For 9 films with (100) faces, we calculated the mean nearest-neighbour distance and surface energy with PET-OMAD-S, using UPET 0.3.1, and gathered the results in the table.

```
crystal         crystal structure    film  mean nearest-neighbour distance (Å)  surface energy (J/m²)
LaCu2Si2(100)              I4/mmm   8.2 Å                                 2.49                    1.3
LaSn2(100)                   Cmmm   9.1 Å                                 3.13                    0.7
YSc2InN4(100)               I-4m2  11.7 Å                                 2.22                    1.0
LaCo2SiGe(100)               I4mm   4.0 Å                                 2.37                    1.6
Al2Ga3Sb5(100)               Imm2   6.5 Å                                 2.64                    0.6
GePbSeS(100)               Pmn2_1   4.1 Å                                 2.65                    0.3
Ta3Ga2(100)                P4/mbm   6.8 Å                                 2.60                    2.8
Nb2AsP(100)                  Imm2   5.0 Å                                 2.48                    2.6
Hf5C2N3(100)                 R-3m   5.6 Å                                 2.05                    3.7
```

Hf5C2N3(100) has the highest surface energy in the table, at 3.7 J/m², and GePbSeS(100) the lowest, at 0.3 J/m². The surface energy generally moves against the mean nearest-neighbour distance. Crystals with a larger mean nearest-neighbour distance mostly show a lower surface energy, even if not all of them do. Compare Ta3Ga2(100) with YSc2InN4(100). Ta3Ga2(100) has a larger mean nearest-neighbour distance, 2.60 Å against 2.22 Å, and still its surface energy, at 2.8 J/m², is higher than that of YSc2InN4(100), at 1.0 J/m².